**Computed values of distance to the site's neighbours and change in volume per atom for point defects in crystals that contain arsenic**

Below are 15 point defects in crystals that contain arsenic with their distance to the site's neighbours and change in volume per atom. All values are calculated, with PBE in VASP.

| crystal | crystal structure | defect | mean distance to neighbours (Å) | change in volume (%) |
|---|---|---|---|---|
| Na4AsBr | I4/mmm | Te-doped, cell of 24 atoms | 3.09 | 2.85 |
| MgCuAs | P4/nmm | Pt-doped, cell of 24 atoms | 2.77 | 0.90 |
| SrPd2As2 | I4/mmm | 25% Ag | 2.66 | 2.23 |
| GaIn2As2P | P3m1 | Hg-doped, cell of 24 atoms | 2.65 | 1.54 |
| CrNiAs | P-62m | Pb-doped, cell of 27 atoms | 2.63 | 3.46 |
| Al4AsP3 | P-4m2 | Se-doped, +1.5% biaxial strain in the (001) plane, cell of 32 atoms | 2.56 | -0.20 |
| Ga6BiAs5 | Cm | Ge-doped, cell of 36 atoms | 2.52 | 0.80 |
| K2NiAs2 | C2/c | Cu-doped, cell of 30 atoms | 2.49 | 0.40 |
| GaIn3As2P2 | P-4m2 | Si-doped, cell of 32 atoms | 2.45 | 0.33 |
| Al3As2N | I-4m2 | Si-doped, cell of 30 atoms | 2.40 | 0.03 |
| ZnGeAs2 | I-42d | 12.5% Cu | 2.39 | -0.93 |
| In5As2P3 | I-4m2 | 10% Si | 2.38 | -2.11 |
| CaNi2As2 | I4/mmm | P-doped, cell of 25 atoms | 2.28 | -1.35 |
| Al3Ga3AsN5 | Cm | 11.1% Zn | 2.06 | -0.42 |
| AlAs | zinc blende | C-doped, cell of 32 atoms | 2.01 | -4.14 |

- Of the crystals listed, Pb-doped CrNiAs has the largest change in volume per atom (3.46 %) and C-doped AlAs the smallest change in volume per atom (-4.14 %).
- Where the change in volume per atom is larger, the distance to the site's neighbours tends to be larger too.
- I note Pb-doped CrNiAs and Pt-doped MgCuAs as one departure from the rule. The change in volume per atom of Pb-doped CrNiAs (3.46 %) is larger than that of Pt-doped MgCuAs (0.90 %), and still its distance to the site's neighbours, 2.63 Å, is smaller than 2.77 Å.
- Averaged over the 4 crystals that contain aluminium, the change in volume per atom is -1.18 %. For the rest it is 0.74 %.